Calculated band gap and mean nearest-neighbour distance of films that contain oxygen

Using VASP 6.6.1 at the PBEsol level, the band gap and mean nearest-neighbour distance were worked out for 8 films that contain oxygen, as the table shows.

```
crystal        crystal structure                    film  band gap (eV)  mean nearest-neighbour distance (Å)
SiO2(110)                 rutile                  11.8 Å            3.9                               1.7325
AlGaO3(11-20)                R3m                   6.2 Å            2.4                               1.8285
Hf2TiO6(010)                   –  8 Å, Ti at the surface            2.3                               1.9419
InCuO2(11-20)               R-3m                   6.6 Å            0.4                               1.8942
SbO2(100)                   C2/c                   8.7 Å            0.0                               1.9864
MgCd3O4(010)                Amm2                   4.3 Å            0.0                               2.0518
RhIrO4(010)                 Cmmm                   6.4 Å            0.0                               1.9471
NbO2(100)                   C2/m                  18.4 Å            0.0                               1.9180
```

Broadly, the crystals with the larger band gaps were those with the smaller mean nearest-neighbour distances. A counterexample came from Hf2TiO6(010) and InCuO2(11-20): with 2.3 eV the band gap of Hf2TiO6(010) was larger than the 0.4 eV of InCuO2(11-20), but its mean nearest-neighbour distance of 1.9419 Å was larger than 1.8942 Å. No crystal in the table exceeded the mean nearest-neighbour distance of MgCd3O4(010), which came to 2.0518 Å, and none fell below the 1.7325 Å of SiO2(110).